This memo covers 6 films that contain cobalt. For each one the table gives the net spin moment per atom and density of states near the Fermi level, calculated with PBE in SIESTA. The geometries come from an earlier relaxation with LDA.

```
crystal,crystal structure,film,net moment per atom (μB),DOS within 0.2 eV of the Fermi level (states/eV per atom)
CoIr(11-20),R-3m,5.2 Å,0.9,1.469
MnCo2Si(110),Heusler,3.9 Å,1.1,0.884
FeCoNiPt(110),P4mm,3.7 Å,1.5,0.980
CoNi2CuPt2(001),–,"12 Å, Co at the surface",0.6,1.230
Fe2CoNi(110),P4/mmm,3.4 Å,2.0,1.251
Co4Cu(001),Immm,12.2 Å,1.3,1.018
```

Density of states near the Fermi level and net spin moment per atom do not appear to be related in any obvious way here. CoNi2CuPt2(001) and Fe2CoNi(110) have nearly the same density of states near the Fermi level (1.230 states/eV per atom and 1.251 states/eV per atom) but clearly different net spin moments per atom (0.6 μB and 2.0 μB). Of all entries, Fe2CoNi(110) shows the largest net spin moment per atom (2.0 μB), while CoNi2CuPt2(001) shows the smallest net spin moment per atom (0.6 μB).